Gap between filled and empty levels, outward shift of the neighbours and defect formation energy across point defects in crystals that contain tin, as calculated

The gap between filled and empty levels, outward shift of the neighbours and defect formation energy shown for these 8 point defects in crystals that contain tin are calculated values, obtained with PBE+D3(BJ) in the unnamed code.

```
crystal    crystal structure                                                                         defect  gap between filled and empty levels (eV)  mean outward shift of neighbours (Å)  defect formation energy (eV)
MgSnO2                    Pm                                     Mg vacancy (site 1 of 3), cell of 23 atoms                                      0.95                                 0.298                         4.712
HfSnSe2S2               P3m1                                                   Sn vacancy, cell of 23 atoms                                      0.60                                 0.121                         3.024
SiSnS4                 P-4m2                              Si-on-S antisite (next to 2 Si), cell of 24 atoms                                      0.31                                -0.029                         2.695
PtSnS4                  P2/m                                             S-on-Pt antisite, cell of 24 atoms                                      0.77                                 0.078                         2.470
HfSn3S8                   Cm                                      S vacancy (site 1 of 8), cell of 23 atoms                                      0.00                                 0.030                         1.790
SnS2                  P6_3mc                                             S-on-Sn antisite, cell of 24 atoms                                      0.94                                -0.084                         1.215
SnSeS                  P-3m1                                             Se-on-S antisite, cell of 24 atoms                                      0.74                                 0.021                         0.225
TiSnSeS3                P3m1  Ti-on-Sn antisite, +1.6% biaxial strain in the (0001) plane, cell of 24 atoms                                      0.00                                -0.100                        -2.021
```

- At the top stands the Mg vacancy in MgSnO2, whose defect formation energy of 4.712 eV is the highest in the table. At the other end lies the Ti-on-Sn antisite in TiSnSeS3, at -2.021 eV.
- A larger outward shift of the neighbours generally goes with a higher defect formation energy here, although individual crystals may not follow it.
- The rule does not hold for every pair. The S vacancy in HfSn3S8 has a larger outward shift of the neighbours than the Si-on-S antisite in SiSnS4 (0.030 Å against -0.029 Å), yet a lower defect formation energy (1.790 eV against 2.695 eV).

The defect energies are for neutral defects, with atoms exchanged with the pure elements.